## Calculated band gap, volume per atom and density for crystals of space group I4/mmm that contain oxygen

The following band gap, volume per atom and density values were obtained from VASP calculations with HSE06. The set comprised 12 crystals of space group I4/mmm that contain oxygen. The mean atomic mass listed was obtained from the formula of each crystal.

| crystal | band gap (eV) | volume per atom (Å³) | mean atomic mass (u) | density (g/cm³) |
|---|---|---|---|---|
| Ba4ZrHfTi2O12 | 3.330 | 13.616 | 55.3 | 6.748 |
| Ca2SiO4 | 6.146 | 10.601 | 24.6 | 3.854 |
| Ba2SnO4 | 4.432 | 16.351 | 65.3 | 6.636 |
| Ca2SnO4 | 4.603 | 13.725 | 37.6 | 4.543 |
| Sr2SnO4 | 4.526 | 14.848 | 51.1 | 5.719 |
| Sr2TiO4 | 3.543 | 13.550 | 41.0 | 5.026 |
| AlO | 3.704 | 12.729 | 21.5 | 2.804 |
| Ca2ZrO4 | 4.660 | 14.368 | 33.6 | 3.886 |
| Ca2PbO4 | 2.840 | 15.039 | 50.2 | 5.542 |
| Sr2PbO4 | 2.633 | 16.136 | 63.8 | 6.563 |
| Rb2Li2Br2O | 3.320 | 24.605 | 51.5 | 3.477 |
| InO | 1.617 | 18.211 | 65.4 | 5.964 |

The largest band gap in the table belonged to Ca2SiO4, at 6.146 eV, and the smallest to InO, at 1.617 eV. As a rule, where the band gap was larger, the mean atomic mass was lower. Against the tendency, Ba2SnO4 shows a larger band gap than Ca2PbO4 (4.432 eV vs. 2.840 eV), while its mean atomic mass is higher (65.3 u vs. 50.2 u). Comparing Ca2SnO4 with AlO gave one more exception. For Ca2SnO4, the band gap was larger (4.603 eV as opposed to 3.704 eV), whereas the mean atomic mass was higher (37.6 u as opposed to 21.5 u). Of the entries, 4 contain calcium. Their mean band gap was 4.562 eV, against 3.388 eV for the others.